# Computed maximum zone-centre phonon frequency without LO shift, density, minimum optical phonon frequency and mean nearest-neighbour distance of crystals of space group Pmm2

Here we gather the calculated maximum zone-centre phonon frequency without LO shift, density, minimum optical phonon frequency and mean nearest-neighbour distance of 7 crystals of space group Pmm2. Every value was obtained with r2SCAN using VASP 6.6.1.

| crystal | max. phonon at Γ, no LO shift (cm⁻¹) | density (g/cm³) | min. optical phonon at Γ (cm⁻¹) | mean nearest-neighbour distance (Å) |
|---|---|---|---|---|
| PbSnS2 | 159 | 6.212 | -115 | 2.8305 |
| TaNb3Sb2As2 | 252 | 9.107 | 58 | 2.6828 |
| AlInBiP | 350 | 5.548 | 55 | 2.5583 |
| GaIn3As3N | 404 | 5.808 | -66 | 2.4217 |
| ScCuTeO | 414 | 5.697 | 72 | 2.1948 |
| Al4AsP3 | 441 | 2.720 | 107 | 2.3796 |
| ScCuSO | 465 | 4.394 | 112 | 2.1056 |

If we order the crystals by maximum zone-centre phonon frequency without LO shift, we see that those with a higher maximum zone-centre phonon frequency without LO shift mostly have a smaller mean nearest-neighbour distance, though not in every case. A counterexample is provided by Al4AsP3, whose maximum zone-centre phonon frequency without LO shift of 441 cm⁻¹ is higher than the 414 cm⁻¹ of ScCuTeO, while its mean nearest-neighbour distance (2.3796 Å) is nevertheless larger than the 2.1948 Å of ScCuTeO. Of all the crystals in the table, PbSnS2 has the largest mean nearest-neighbour distance, at 2.8305 Å, whereas ScCuSO has the smallest mean nearest-neighbour distance, at 2.1056 Å. Any mode listed here with a negative frequency is in fact imaginary, and so the structure, in the form tabulated, is not a stable one.